Below, the densities of states near the Fermi level are listed for 12 crystals that contain platinum. These values were obtained from calculations with LDA in PySCF 2.15.1. Before these calculations, the structures were relaxed with PBEsol. The column with the mean atomic mass is given by the formula alone and is not a calculated result.

| crystal | DOS within 0.2 eV of the Fermi level (states/eV per atom) | mean atomic mass (u) |
|---|---|---|
| GdPt3 (Cu3Au type) | 0.661 | 185.62 |
| YPt3 (Cu3Au type) | 0.715 | 168.54 |
| Pt5Rh3 (I4/mmm) | 1.717 | 160.52 |
| Ag2PtIr (P4/mmm) | 1.191 | 150.76 |
| FeCoPt2 (Pmmm) | 0.997 | 126.23 |
| FePt (P4/mmm) | 0.651 | 125.46 |
| MnFePt2 (Pmmm) | 0.967 | 125.24 |
| AlPt (R-3m) | 0.270 | 111.03 |
| PtIrSi2 (P4/mmm) | 0.645 | 110.87 |
| PdPtSi (Amm2) | 0.227 | 109.86 |
| Ni3Pt (Cu3Au type) | 1.612 | 92.79 |
| Fe3Pt (Cu3Au type) | 1.076 | 90.65 |

The density of states near the Fermi level is highest for Pt5Rh3 (1.717 states/eV per atom) and lowest for PdPtSi (0.227 states/eV per atom). When the crystals are compared by density of states near the Fermi level and by mean atomic mass, no clear connection between the two is found.